The numbers below are calculated, not measured: volume per atom and minimum direct gap for 17 crystals that contain cadmium, obtained with WC in SIESTA.

| crystal | structure | volume per atom (Å³) | minimum direct gap (eV) |
|---|---|---|---|
| Li2ZnCdF6 | R3 | 11.1 | 4.03 |
| CdTiO3 | R-3 | 11.8 | 3.09 |
| Al2CdS4 | I-4 | 22.2 | 2.89 |
| ZrHfCd2O6 | R3 | 13.1 | 2.59 |
| Ga2CdS4 | I-4 | 22.4 | 2.17 |
| Cd2SiO4 | I4/mmm | 10.5 | 1.90 |
| Mg3CdO4 | Cm | 13.1 | 1.76 |
| MgZn2CdS4 | P3m1 | 21.8 | 1.72 |
| SrCdPF | P4/nmm | 19.5 | 1.38 |
| ZnCd5S6 | R3 | 23.9 | 1.35 |
| BaCdPF | P4/nmm | 21.5 | 1.09 |
| ScCdS2Cl | P2/m | 22.2 | 1.08 |
| K4CdAs2 | R-3m | 37.6 | 0.81 |
| ZnCdTeSe | P3m1 | 28.6 | 0.74 |
| ZnCdSeS | P3m1 | 23.8 | 0.69 |
| Mg3Cd3Se2S4 | Cm | 19.7 | 0.66 |
| Cd3Te2Se | Imm2 | 32.3 | 0.54 |

If you sort by volume per atom, K4CdAs2 comes out on top with 37.6 Å³ and Cd2SiO4 at the bottom with 10.5 Å³. Looking down the columns, crystals with a larger minimum direct gap usually show a smaller volume per atom. Compare ZnCd5S6 with Mg3Cd3Se2S4. Although ZnCd5S6 has the larger minimum direct gap, 1.35 eV against 0.66 eV, its volume per atom of 23.9 Å³ is larger than that of Mg3Cd3Se2S4, 19.7 Å³. Likewise, Al2CdS4 does not follow the pattern when compared with SrCdPF. Its minimum direct gap is larger, at 2.89 eV against 1.38 eV, while its volume per atom, at 22.2 Å³, is larger than that of SrCdPF, which is 19.5 Å³.